**Results for films with (001) faces: work function and density of states near the Fermi level**

We computed work function and density of states near the Fermi level with PBE in GPAW for 17 films with (001) faces, and the table gives the results. The structures used here had already been relaxed with PBEsol.

| crystal | crystal structure | film | work function (eV) | DOS within 0.2 eV of the Fermi level (states/eV per atom) |
|---|---|---|---|---|
| ScBi(001) | rock salt | 12.0 Å | 4.157 | 0.201 |
| MoP4(001) | C2/c | 10.8 Å | 4.880 | 0.296 |
| HfN(001) | rock salt | 11.2 Å | 2.192 | 0.321 |
| NiSi(001) | Pmmn | 18.7 Å | 4.544 | 0.359 |
| NbWSi4(001) | I4_1/amd | 12.0 Å | 4.283 | 0.422 |
| ZrN(001) | rock salt | 4.6 Å | 2.474 | 0.461 |
| Al5Co(001) | P2/m | 13.0 Å | 4.091 | 0.535 |
| ScSe(001) | rock salt | 8.1 Å | 2.949 | 0.536 |
| Ti2N(001) | I4_1/amd | 8.8 Å | 3.525 | 0.549 |
| MoAs(001) | Pnma | 12.8 Å | 4.627 | 0.753 |
| VS(001) | Pnma | 11.4 Å | 4.442 | 0.839 |
| IrO2(001) | rutile | 4.7 Å | 4.769 | 1.058 |
| MoSi2(001) | I4/mmm | 3.9 Å | 4.379 | 1.133 |
| AlCo(001) | P2_13 | 9.1 Å | 4.503 | 1.170 |
| TiNb2(001) | – | 10 Å, Ti at the surface | 3.335 | 1.294 |
| AuO2(001) | I4_1/amd | 4.7 Å | 5.933 | 1.776 |
| Ti3Sn(001) | Cmcm | 7.0 Å | 4.218 | 1.793 |

For these crystals, the density of states near the Fermi level does not follow the work function in any consistent way. The 3 crystals that contain nitrogen have a mean work function of 2.730 eV, and the others one of 4.365 eV. Although NiSi(001) and AlCo(001) share nearly the same work function, 4.544 eV and 4.503 eV, their densities of states near the Fermi level of 0.359 states/eV per atom and 1.170 states/eV per atom are clearly different.